Band gap, lattice parameter a and formation energy of crystals of space group Fd-3m that contain selenium

For 9 crystals of space group Fd-3m that contain selenium, the band gap, lattice parameter a and formation energy were calculated with PBE in VASP, and the results are collected below.

| crystal | band gap (eV) | a (Å) | formation energy (eV/atom) |
|---|---|---|---|
| CsSb2Se6 | 0.0 | 13.59 | -0.18 |
| CsW2Se6 | 0.0 | 13.28 | -0.24 |
| CsMo2Se6 | 0.0 | 13.29 | -0.28 |
| Co3Se4 | 0.0 | 9.84 | -0.29 |
| SnSe2 | 0.4 | 11.06 | -0.33 |
| Sn2SeS | 0.0 | 11.90 | -0.42 |
| Pb2SeS | 0.4 | 12.22 | -0.56 |
| NaBiSe2 | 1.4 | 12.07 | -0.74 |
| SrSnSe2 | 1.5 | 12.43 | -1.21 |

The formation energy ranges from -1.21 eV/atom for SrSnSe2 up to -0.18 eV/atom for CsSb2Se6. On the whole, the formation energy is lower where the band gap is larger, although the rule is not strict. SnSe2 and Sn2SeS provide a counterexample. The band gap of SnSe2 is larger (0.4 eV against 0.0 eV), but the formation energy of SnSe2 is higher (-0.33 eV/atom against -0.42 eV/atom). If we separate the 3 crystals that contain caesium from the rest, their mean formation energy is -0.23 eV/atom, compared with -0.59 eV/atom for the rest.